Crystals of two elements: minimum optical phonon frequency, volume per atom and density

The table lists minimum optical phonon frequency, volume per atom and density for 10 crystals of two elements. All values are calculated with PBE in CP2K 2026.2.

```
crystal  structure  min. optical phonon at Γ (cm⁻¹)  volume per atom (Å³)  density (g/cm³)
Hf3Sb     P6_3/mmc                            18.59                 21.78           12.528
CdSb2       Pna2_1                            18.21                 37.71            5.224
VN       NiAs type                           242.95                  8.70            6.196
Si3Ge         P3m1                            87.67                 21.20            3.073
Ga2S3         R-3c                          -100.78                 18.84            4.153
PtSi        P4/nmm                            93.53                 14.82           12.504
TaSi2         Fddd                           139.98                 14.80            8.869
Ga4C         Pm-3m                          -150.94                 16.90            5.718
CdO       wurtzite                            56.82                 17.19            6.203
WMo           Cmmm                           139.34                 15.97           14.544
```

Minimum optical phonon frequency is highest for VN (242.95 cm⁻¹) and lowest for Ga4C (-150.94 cm⁻¹). Volume per atom tends to fall as minimum optical phonon frequency rises in this table. For Hf3Sb the minimum optical phonon frequency is higher than for Ga4C (18.59 cm⁻¹, -150.94 cm⁻¹), but the volume per atom is larger (21.78 Å³, 16.90 Å³).

In this table, a negative phonon frequency stands for an imaginary one, which shows that the structure is unstable as given.